Calculated maximum shift of a host atom, defect formation energy and outward shift of the neighbours for nitrogen vacancies in crystals that contain nitrogen

Listed below are 7 nitrogen vacancies in crystals that contain nitrogen together with their maximum shift of a host atom, defect formation energy and outward shift of the neighbours, as obtained from calculations with PET-OMat-S in UPET.

| crystal | crystal structure | defect | max. shift of a host atom (Å) | defect formation energy (eV) | mean outward shift of neighbours (Å) |
|---|---|---|---|---|---|
| Hf4TiN5 | C2/m | N vacancy (next to 6 Hf), cell of 29 atoms | 0.042 | 3.6 | 0.0 |
| Y2ScAlN4 | R-3m | N vacancy (next to 3 Sc and 3 Y), cell of 31 atoms | 0.069 | 3.7 | 0.1 |
| Sc3InN4 | Pmmm | N vacancy (site 1 of 3), cell of 31 atoms | 0.074 | 4.0 | 0.1 |
| Sc4Al3GaN8 | Pm | N vacancy (next to 2 Ga and 4 Sc), cell of 31 atoms | 0.087 | 3.1 | 0.0 |
| ZrWN2 | P-6m2 | N vacancy (next to 3 W and 2 Zr), cell of 31 atoms | 0.119 | 2.4 | 0.0 |
| Ga3In2N5 | R3m | N vacancy (site 3 of 5), cell of 29 atoms | 0.145 | 0.6 | −0.1 |
| Y4AlInN6 | P3m1 | N vacancy (site 4 of 6), cell of 35 atoms | 0.259 | 3.0 | 0.1 |

- The crystals the N vacancy in Y4AlInN6 and the N vacancy in Hf4TiN5 mark the two ends of the range in maximum shift of a host atom, with 0.259 Å and 0.042 Å, respectively.
- The defect formation energy and the maximum shift of a host atom show a broad tendency to run in opposite directions. Crystals with a higher defect formation energy mostly have a smaller maximum shift of a host atom.
- A counterexample is provided by the N vacancy in Sc3InN4 and the N vacancy in Hf4TiN5. The former has the higher defect formation energy, 4.0 eV as opposed to 3.6 eV, but the larger maximum shift of a host atom, 0.074 Å as opposed to 0.042 Å.
- Taken as a group, the 3 crystals that contain indium have a mean maximum shift of a host atom of 0.159 Å, against 0.079 Å for the rest of the table.